### The density, minimum direct gap and volume per atom of crystals of space group Cm

I ran LDA calculations in VASP for 12 crystals of space group Cm, and the table collects the resulting density, minimum direct gap and volume per atom. Unlike the other values, the mean atomic mass comes straight from the chemical formula.

| crystal | density (g/cm³) | minimum direct gap (eV) | mean atomic mass (u) | volume per atom (Å³) |
|---|---|---|---|---|
| Sc5SbTe5Se4 | 5.5 | 0.33 | 86.7 | 26.364 |
| ScIn3N4 | 6.3 | 0.84 | 55.7 | 14.783 |
| Cs2Zn2Sb2SeS5 | 4.6 | 0.95 | 73.3 | 26.458 |
| AlGa2InP4 | 4.0 | 1.21 | 50.6 | 20.990 |
| YSc3InN5 | 5.7 | 1.23 | 40.9 | 11.829 |
| Sc2TiSiO7 | 3.5 | 4.21 | 25.3 | 11.914 |
| ScGa2PO7 | 4.3 | 4.12 | 29.8 | 11.407 |
| SiGe7 | 5.0 | 0.20 | 67.1 | 22.202 |
| AlGa4InN6 | 6.0 | 1.72 | 42.1 | 11.570 |
| AlGaIn2O6 | 6.4 | 1.99 | 42.2 | 10.965 |
| ZnCd3Se4 | 5.8 | 0.51 | 89.8 | 25.858 |
| AlIn3N4 | 6.4 | 0.49 | 53.4 | 13.793 |

- Of all the crystals in the table, Sc2TiSiO7 has the largest minimum direct gap, 4.21 eV. The smallest minimum direct gap, 0.20 eV, belongs to SiGe7.
- The minimum direct gap and the mean atomic mass largely move against each other: the larger the one, the lower the other, as a rule.
- The rule does not hold for Cs2Zn2Sb2SeS5 compared with AlIn3N4. Its minimum direct gap is larger (0.95 eV versus 0.49 eV), but its mean atomic mass is higher (73.3 u versus 53.4 u).
- The 3 crystals that contain oxygen have a mean minimum direct gap of 3.44 eV, the others one of 0.83 eV.

Calculations like these cannot tell us whether all of these crystals can actually be made, and some of them exist only on paper.